Values of Poisson's ratio and density were computed with PBEsol in SIESTA for 18 crystals of space group R3m. They are listed below.

| crystal | Poisson's ratio | density (g/cm³) |
|---|---|---|
| Li2AlGaGe2 | 0.17 | 4.0 |
| GeTe | 0.21 | 6.2 |
| GeSe | 0.22 | 5.6 |
| NaScTeS | 0.24 | 4.0 |
| SnTe | 0.24 | 6.5 |
| GaBN2 | 0.26 | 5.2 |
| Al2AsP | 0.27 | 3.0 |
| ZnSiN2 | 0.28 | 4.8 |
| NbAu3Te3Se | 0.28 | 8.0 |
| AlInBi2 | 0.30 | 6.6 |
| LiHO | 0.31 | 1.8 |
| Li4NiHg2Sn | 0.32 | 7.9 |
| TiSiC2 | 0.35 | 3.5 |
| MgZnSe2 | 0.35 | 4.1 |
| Cd2TeSe | 0.37 | 5.7 |
| MgCd3SeS3 | 0.38 | 4.5 |
| MnCdSe2 | 0.40 | 5.1 |
| ScCdPS | 0.42 | 3.7 |

The values show no clear connection between density and Poisson's ratio. Of the crystals in the table, 4 contain cadmium. Their mean Poisson's ratio is 0.39, while that of the others is 0.27. GeSe and Cd2TeSe have nearly the same density (5.6 g/cm³ and 5.7 g/cm³) but clearly different Poisson's ratios (0.22 and 0.37). Of all crystals in the table, ScCdPS has the highest Poisson's ratio, at 0.42. Li2AlGaGe2 has the lowest, at 0.17.